Calculations with PBEsol in the unnamed code gave maximum shift of a host atom and outward shift of the neighbours for 19 point defects in crystals that contain tin. The results are listed below.

```
crystal,crystal structure,defect,max. shift of a host atom (Å),mean outward shift of neighbours (Å)
LaSn3,Cu3Au type,"Sn vacancy, cell of 31 atoms",0.074,-0.036
Sn3PbTe4,Pm-3m,"Sn-on-Te antisite (next to 2 Pb and 4 Sn), cell of 32 atoms",0.089,-0.082
CuAuSn2,P-6m2,"Cu-on-Au antisite, cell of 32 atoms",0.098,-0.081
Ca3SnSe4,Pmmm,"Sn-on-Se antisite (site 3 of 3), cell of 32 atoms",0.134,0.086
Li7Sn2,Cmmm,"Li-on-Sn antisite (next to 13 Li and 1 Sn), cell of 36 atoms",0.135,0.072
Mg3Sn,P6_3/mmc,"Sn-on-Mg antisite, cell of 24 atoms",0.142,0.026
La2Ni2Sn,P4/mbm,"Ni vacancy, cell of 29 atoms",0.179,0.041
GeSnSeS,R3m,"Sn vacancy, cell of 27 atoms",0.180,0.080
PdSnS,Pca2_1,"Sn-on-Pd antisite, cell of 24 atoms",0.206,0.145
CuSn,NiAs type,"Sn-on-Cu antisite, cell of 32 atoms",0.218,0.176
SnPbSe2,Cm,"Se vacancy (site 4 of 6), cell of 23 atoms",0.240,-0.097
Sn3Pb3Te4Se2,P-1,"Se-on-Sn antisite (site 2 of 2), cell of 36 atoms",0.314,-0.010
Y4Sn3,I-43d,"Y vacancy, cell of 27 atoms",0.322,-0.060
CdSnAs2,P-4m2,"Cd-on-As antisite, cell of 32 atoms",0.334,0.188
GeSnSb2Te5,Cm,"Te vacancy (site 4 of 5), cell of 35 atoms",0.471,-0.087
Si9GeSn4,R3m,"Sn vacancy (site 2 of 4), cell of 41 atoms",0.596,-0.538
Sn3Se3S,–,"Se-on-Sn antisite (next to 2 S and 2 Se), sheet, cell of 28 atoms",0.627,0.015
BaCdSnH2,P3m1,"Sn vacancy, cell of 39 atoms",0.658,0.658
Sn3Se5S,–,"Sn vacancy (next to 6 Se), sheet, cell of 26 atoms",1.115,0.178
```

The Sn vacancy in BaCdSnH2 has the largest outward shift of the neighbours in the table, 0.658 Å. The smallest outward shift of the neighbours belongs to the Sn vacancy in Si9GeSn4, with −0.538 Å. Sorting by outward shift of the neighbours gives no clear order in the maximum shift of a host atom. The crystals that contain germanium number 3. Their outward shift of the neighbours is −0.182 Å on average, against 0.076 Å for the others.